Crystals of four elements, calculated density, volume per atom and minimum direct gap

The density, volume per atom and minimum direct gap below were calculated for 8 crystals of four elements with PBE+rVV10L, using VASP 6.6.1.

| crystal | structure | density (g/cm³) | volume per atom (Å³) | minimum direct gap (eV) |
|---|---|---|---|---|
| InBSbP | R3m | 5.237 | 22.1 | 0.550 |
| Ge4SnSeS4 | R3m | 4.748 | 21.6 | 0.301 |
| ZrPbBr2O2 | P4mm | 6.480 | 20.9 | 2.151 |
| ZrCdBr2O2 | P4mm | 5.580 | 19.6 | 1.368 |
| Sr2TiPbO6 | P4mm | 5.945 | 14.7 | 1.256 |
| Sr2TiSnO6 | P4/mmm | 5.604 | 13.0 | 2.265 |
| YScInN3 | P3m1 | 6.207 | 13.0 | 2.022 |
| Hf2GeSnO8 | Cmm2 | 7.912 | 11.8 | 2.335 |

- Of all entries, InBSbP has the largest volume per atom (22.1 Å³) and Hf2GeSnO8 the smallest (11.8 Å³).
- Crystals with a larger volume per atom mostly have a smaller minimum direct gap.
- ZrPbBr2O2 and Sr2TiPbO6 break the pattern. The volume per atom of ZrPbBr2O2 is larger (20.9 Å³ against 14.7 Å³), but its minimum direct gap is larger (2.151 eV against 1.256 eV).